Using the unnamed code with PBEsol, the Young's modulus and band gap were calculated for each of 9 crystals of space group P-43m that contain arsenic, and the table records the results.

| crystal | Young's modulus (GPa) | band gap (eV) |
|---|---|---|
| Ga4Sb3As | 81.86 | 0.00 |
| Cu3AsSe4 | 57.00 | 0.00 |
| In4Sb3As | 54.86 | 0.00 |
| Al4SbAs3 | 91.81 | 0.65 |
| Al4Sb3As | 78.84 | 0.75 |
| Ti4Co4Sb3As | 217.16 | 1.14 |
| Al4AsP3 | 112.47 | 1.16 |
| Ti4Co4SbAs3 | 235.51 | 1.23 |
| Al4As3P | 104.38 | 1.23 |

Averaged over the 4 crystals that contain aluminium, the band gap was 0.95 eV. The remaining crystals averaged 0.47 eV. The table showed a tendency for the band gap to be larger in crystals whose Young's modulus was higher. For Ti4Co4Sb3As compared with Al4As3P, the tendency was reversed. The Young's modulus was 217.16 GPa against 104.38 GPa, while the band gap was 1.14 eV against 1.23 eV, so Ti4Co4Sb3As had the higher Young's modulus and still the smaller band gap.